**Calculated lattice parameter a and density of crystals of the Cu3Au type that contain indium**

The following values of the lattice parameter a and density refer to 7 crystals of the Cu3Au type that contain indium and were obtained from LDA calculations performed with VASP. While the other quantities are calculated, the mean atomic mass is fixed by the chemical formula.

```
crystal  a (Å)  density (g/cm³)  mean atomic mass (u)
La3In    4.903             7.49                 132.9
In3Se    4.616             7.15                 105.9
In3As    4.518             7.55                 104.8
GdIn3    4.524             9.00                 125.4
LiIn3    4.414             6.78                  87.8
In3Sb    4.641             7.75                 116.6
ScIn3    4.392             7.63                  97.4
```

Taken as a whole, the data suggest that a larger lattice parameter a is usually accompanied by a higher mean atomic mass. In3Se and GdIn3 illustrate that the relation is not strict: In3Se has the larger lattice parameter a of the two (4.616 Å against 4.524 Å), yet the lower mean atomic mass (105.9 u against 125.4 u). The lattice parameter a ranges from 4.392 Å for ScIn3 to 4.903 Å for La3In.